Table of defect formation energy and maximum gap near the Fermi level for point defects in crystals that contain silicon

For 12 point defects in crystals that contain silicon, the defect formation energy and maximum gap near the Fermi level were calculated with PBE using GPAW, and the results are collected below.

| crystal | crystal structure | defect | defect formation energy (eV) | max. gap near the Fermi level (eV) |
|---|---|---|---|---|
| Si13Ge3 | Cm | Si vacancy (site 11 of 13), cell of 31 atoms | 2.732 | 0.266 |
| CdSiN2 | R3m | N vacancy (4-fold site), cell of 27 atoms | -0.405 | 0.321 |
| Si5Ge | P2/m | H interstitial, cell of 25 atoms | 1.425 | 0.380 |
| Si4SnC5 | R3m | Cu interstitial, cell of 31 atoms | 5.312 | 0.471 |
| Si3Ge2 | R3m | Li interstitial, cell of 41 atoms | 0.298 | 0.497 |
| SiGeSn2O8 | Pmmm | Ge-on-Sn antisite (site 1 of 2), cell of 24 atoms | 0.072 | 0.773 |
| Si4GeC5 | Cm | Ge-on-C antisite (site 5 of 5), cell of 30 atoms | 4.052 | 0.856 |
| Ba6SiGeO10 | I-42m | O vacancy (next to 1 Si), cell of 35 atoms | 5.553 | 2.161 |
| Zr2SiGeO8 | Cmm2 | Zr vacancy (site 2 of 2), cell of 23 atoms | 14.908 | 2.194 |
| Si3Ge3N8 | R-3m | Si-on-Ge antisite (4-fold site), cell of 28 atoms | -1.726 | 2.450 |
| TaInSi2O8 | I-4m2 | O interstitial, cell of 37 atoms | 2.577 | 3.074 |
| Mg4SiGeO8 | P3m1 | O vacancy (site 1 of 4), cell of 27 atoms | 3.833 | 3.115 |

Values of defect formation energy range from -1.726 eV for the Si-on-Ge antisite in Si3Ge3N8 to 14.908 eV for the Zr vacancy in Zr2SiGeO8. Knowing the defect formation energy of a crystal here says little about its maximum gap near the Fermi level.